# Elastic constant C12, Poisson's ratio, mean nearest-neighbour distance and longitudinal speed of sound across crystals of four elements

This screening covered 18 crystals of four elements. Their elastic constant C12, Poisson's ratio, mean nearest-neighbour distance and longitudinal speed of sound were computed with SevenNet-0 in SevenNet 0.13.0 and are collected in the table.

| crystal | C12 (GPa) | Poisson's ratio | mean nearest-neighbour distance (Å) | longitudinal speed of sound (km/s) |
|---|---|---|---|---|
| ZnCd2HgTe4 (P3m1) | 30.33 | 0.37 | 2.8032 | 2.87 |
| LiScRhSb (F-43m) | 111.30 | 0.42 | 2.7951 | 4.54 |
| Ti2Ta2NbIr5 (P4/mmm) | 225.79 | 0.42 | 2.7664 | 4.41 |
| MgHgTeSe (P3m1) | 32.28 | 0.38 | 2.6755 | 3.05 |
| ZrHfSnS6 (P3m1) | 70.85 | 0.39 | 2.6727 | 4.81 |
| AlIn2SbAs2 (P3m1) | 33.80 | 0.34 | 2.6046 | 3.70 |
| Cd3HgSeS3 (P3m1) | 41.54 | 0.37 | 2.5971 | 3.51 |
| Ga2CuAgSe4 (I-4) | 45.34 | 0.36 | 2.4786 | 3.72 |
| AlGa3In2P6 (P3m1) | 50.08 | 0.32 | 2.4200 | 5.17 |
| Cs2Ga2SO3 (R-3m) | 51.92 | 0.33 | 2.3175 | 4.41 |
| YScInN3 (I4mm) | 91.76 | 0.27 | 2.2959 | 6.80 |
| SrHf2PbO6 (Fm-3m) | 88.33 | 0.27 | 2.2460 | 5.73 |
| KSrTi2O6 (P4/mmm) | 117.23 | 0.29 | 2.1356 | 7.84 |
| ZrHfTi2N4 (P4mm) | 283.96 | 0.33 | 2.1122 | 7.55 |
| Na2NbVO6 (Fm-3m) | 93.56 | 0.29 | 2.0763 | 8.33 |
| Cu5HgSbO6 (P-31c) | 116.54 | 0.42 | 1.9774 | 4.52 |
| Al3InC2O2 (P3m1) | 126.22 | 0.34 | 1.9521 | 7.04 |
| ScTiAl2O6 (R3) | 167.47 | 0.31 | 1.9260 | 8.51 |

The highest elastic constant C12 in the table, 283.96 GPa, is found for ZrHfTi2N4. At the other end, ZnCd2HgTe4 has the lowest elastic constant C12, 30.33 GPa. Crystals with a higher elastic constant C12 tend to have a higher longitudinal speed of sound as well, though not without exceptions. The trend has exceptions. Ti2Ta2NbIr5 has a higher elastic constant C12 than YScInN3 (225.79 GPa against 91.76 GPa), yet its longitudinal speed of sound, 4.41 km/s, is lower than that of YScInN3, 6.80 km/s.